Below are calculated values of the elastic constant C11 and maximum zone-centre phonon frequency without LO shift for 10 crystals of space group P3m1, obtained with PET-MAD-S 1.6 in UPET.

| crystal | C11 (GPa) | max. phonon at Γ, no LO shift (cm⁻¹) |
|---|---|---|
| NbSi4C5 | 426.6 | 867.3 |
| YAl4InN6 | 288.9 | 846.3 |
| HfMoSi | 202.8 | 421.8 |
| Si2Ge2SnC | 167.0 | 741.9 |
| Si7Ge2Sn7 | 96.1 | 458.9 |
| GaIn2Sb3 | 78.7 | 205.3 |
| BaSrCdAs2 | 71.8 | 160.4 |
| CdHg2Te2Se | 61.3 | 165.1 |
| InAuSb2 | 57.5 | 168.6 |
| LiCuIBr | 47.0 | 292.3 |

NbSi4C5 stands out with the highest elastic constant C11, 426.6 GPa, whereas the lowest value, 47.0 GPa, is found for LiCuIBr. The elastic constant C11 tends to follow the maximum zone-centre phonon frequency without LO shift, being higher for most crystals whose maximum zone-centre phonon frequency without LO shift is higher. LiCuIBr and BaSrCdAs2 go against this tendency: with a maximum zone-centre phonon frequency without LO shift of 292.3 cm⁻¹, LiCuIBr exceeds BaSrCdAs2 (160.4 cm⁻¹) in this respect, yet its elastic constant C11, 47.0 GPa, is lower than that of BaSrCdAs2, 71.8 GPa. Some of these crystals exist only on paper, and calculations like these do not show which of them can be made.